For 9 crystals that contain iridium, we calculate the density, mean nearest-neighbour distance and formation energy with PBEsol, running the calculations in VASP, and collect the results in the table below. Unlike the other columns, the mean atomic mass needs no calculation beyond the formula itself.

| crystal | structure | mean atomic mass (u) | density (g/cm³) | mean nearest-neighbour distance (Å) | formation energy (eV/atom) |
|---|---|---|---|---|---|
| IrW | CsCl type | 188.03 | 20.479 | 2.706 | 0.4127 |
| PdIrGe | P4/nmm | 123.76 | 13.339 | 2.418 | -0.2479 |
| Ni2IrMoSi4 | Pm | 64.74 | 8.264 | 2.378 | -0.4963 |
| TiCoIrSi2 | Cmme | 71.04 | 8.581 | 2.367 | -0.6952 |
| Ti7IrSi8 | Pm | 47.00 | 5.444 | 2.468 | -0.7759 |
| Al2PtIr | Heusler | 110.32 | 13.184 | 2.623 | -0.8766 |
| TiAlIrRu | F-43m | 92.03 | 11.116 | 2.614 | -0.9756 |
| ZrTaIr2Si2 | Pmn2_1 | 118.80 | 13.024 | 2.512 | -1.0111 |
| KLaIrO4 | I4mm | 62.03 | 7.557 | 2.105 | -1.9202 |

Crystals with a larger mean nearest-neighbour distance mostly have a higher density as well. Compare Ti7IrSi8 with TiCoIrSi2. The mean nearest-neighbour distance is larger for Ti7IrSi8, 2.468 Å against 2.367 Å, and still the density of Ti7IrSi8 is lower: 5.444 g/cm³ against 8.581 g/cm³. No crystal here has a mean nearest-neighbour distance above that of IrW, 2.706 Å, and none falls below that of KLaIrO4, 2.105 Å.